The table below lists the elastic constant C12, elastic constant C11 and volume per atom of 10 crystals of space group P-6m2 that contain oxygen, all calculated with SevenNet-0+D3(BJ) in SevenNet. It is worth keeping in mind that such calculations cannot tell us whether each of these crystals can be made, and a few exist only on paper.

| crystal | C12 (GPa) | C11 (GPa) | volume per atom (Å³) |
|---|---|---|---|
| AlGaIn2O6 | 149 | 262.93 | 11.4 |
| Sc2GaInO6 | 158 | 259.20 | 12.2 |
| Al2GaInO6 | 259 | 247.92 | 11.0 |
| Y2GaInO6 | 128 | 224.58 | 13.5 |
| AlGaBi2O6 | 139 | 179.67 | 13.2 |
| GaInBi2O6 | 127 | 173.36 | 14.5 |
| Lu4P2O3 | 67 | 156.69 | 16.8 |
| Y4P2O3 | 80 | 156.37 | 18.5 |
| GaTlBi2O6 | 119 | 155.65 | 15.0 |
| CsCdCO3F | 47 | 84.09 | 15.9 |

- Of the crystals in the table, Al2GaInO6 has the highest elastic constant C12, at 259 GPa, and CsCdCO3F has the lowest elastic constant C12, at 47 GPa.
- As a rule of thumb for this table, the elastic constant C12 is lower in crystals whose volume per atom is larger.
- Y4P2O3 and CsCdCO3F go against this. Although Y4P2O3 has the larger volume per atom of the two, 18.5 Å³ against 15.9 Å³, its elastic constant C12 is higher, 80 GPa against 47 GPa.
- Averaged over the 7 crystals that contain gallium, the elastic constant C12 is 154 GPa. For the rest it is 65 GPa.